Minimum direct gap, effective hole mass and effective electron mass of crystals that contain nitrogen: calculated values

We calculated the minimum direct gap, effective hole mass and effective electron mass of 13 crystals that contain nitrogen with vdW-DF-C09, using SIESTA, and collected the results in the table below. The geometries were taken from an earlier relaxation with PBEsol. The mean atomic mass in the table was obtained directly from the formula and not from the calculations.

```
crystal     structure  minimum direct gap (eV)  mean atomic mass (u)  hole mass (mₑ)  electron mass (mₑ)
Al2GaIn3N6       P3m1                     0.67                  46.0           0.335                0.11
ScInN2            R3m                     1.44                  46.9           0.908                0.20
ScAl3In2N6       P3m1                     0.87                  36.6           0.589                0.23
Mg2SiSnN4         I-4                     2.58                  31.4           1.062                0.26
B2PN            I-42d                     2.33                  16.7           1.029                0.34
Y2ScInN4          R3m                     1.44                  49.2           0.424                0.36
Sc3In2N5         R-3m                     1.20                  43.5           0.411                0.37
ZnGeN2           R-3m                     1.04                  41.5           0.613                0.41
Si2GeN4        P2_1/m                     3.83                  26.4           1.070                0.49
Si5GeN8            Pm                     4.16                  23.2           1.030                0.51
Li3InH8N4         I-4                     1.28                  12.5           2.388                1.13
ZrSi5N8            Pm                     2.68                  24.6           1.151                1.15
Li3TlH8N4         I-4                     1.72                  18.1           2.770                1.26
```

Among these crystals, the effective hole mass was largest for Li3TlH8N4, with 2.770 mₑ, and smallest for Al2GaIn3N6, with 0.335 mₑ. The data showed a general tendency for the mean atomic mass to be lower where the effective hole mass was larger. The tendency did not hold for Si2GeN4 compared with B2PN: with a larger effective hole mass (1.070 mₑ against 1.029 mₑ), Si2GeN4 had a higher mean atomic mass, 26.4 u against 16.7 u.